For 12 crystals that contain zinc, the formation energy, maximum zone-centre phonon frequency without LO shift, static permittivity and mean nearest-neighbour distance were computed at the LDA level in VASP and are listed here.

| crystal | formation energy (eV/atom) | max. phonon at Γ, no LO shift (cm⁻¹) | static relative permittivity | mean nearest-neighbour distance (Å) |
|---|---|---|---|---|
| CaZnSi2O6 (C2/c) | -3.003 | 1043.4 | 9.30 | 1.7261 |
| Mg3ZnO4 (P3m1) | -2.659 | 659.5 | 6.38 | 1.9534 |
| Mg2ZnO3 (P-3m1) | -2.630 | 634.2 | 12.92 | 2.0826 |
| Mg4ZnO5 (Immm) | -2.835 | 627.8 | 11.30 | 2.0789 |
| Mg3ZnO4 (P4/mmm) | -2.759 | 619.8 | 11.78 | 2.0786 |
| MgZnO2 (Cmmm) | -2.327 | 615.1 | 6.78 | 1.9267 |
| MgZn2O3 (P3m1) | -2.136 | 604.6 | 7.84 | 1.9483 |
| MgZnO2 (P3m1) | -2.356 | 560.3 | 7.20 | 1.9510 |
| MgZnO2 (P4/mmm) | -2.383 | 516.6 | 15.04 | 2.0951 |
| Mg3ZnS4 (P3m1) | -1.348 | 410.4 | 7.21 | 2.3735 |
| CdZnS2 (P-4m2) | -0.769 | 317.0 | 9.35 | 2.3576 |
| MgZnSe2 (R3m) | -0.931 | 303.1 | 8.65 | 2.4477 |

There was a general trend in the table for the maximum zone-centre phonon frequency without LO shift to be lower when the formation energy was higher. Comparing Mg3ZnO4 (P3m1) with Mg4ZnO5 gave an exception. Mg3ZnO4 (P3m1) had a higher formation energy, -2.659 eV/atom against -2.835 eV/atom, and still a maximum zone-centre phonon frequency without LO shift that was higher, 659.5 cm⁻¹ against 627.8 cm⁻¹.

The trend also failed for Mg2ZnO3 and Mg3ZnO4 (P4/mmm). Although Mg2ZnO3 had a higher formation energy than Mg3ZnO4 (P4/mmm) (-2.630 eV/atom vs. -2.759 eV/atom), the maximum zone-centre phonon frequency without LO shift of Mg2ZnO3 (634.2 cm⁻¹) was higher than that of Mg3ZnO4 (P4/mmm) (619.8 cm⁻¹). CaZnSi2O6 came out with the highest maximum zone-centre phonon frequency without LO shift, 1043.4 cm⁻¹, while MgZnSe2 had the lowest maximum zone-centre phonon frequency without LO shift, 303.1 cm⁻¹. Taking only the 9 crystals that contain oxygen gave a mean maximum zone-centre phonon frequency without LO shift of 653.5 cm⁻¹. The other crystals averaged 343.5 cm⁻¹.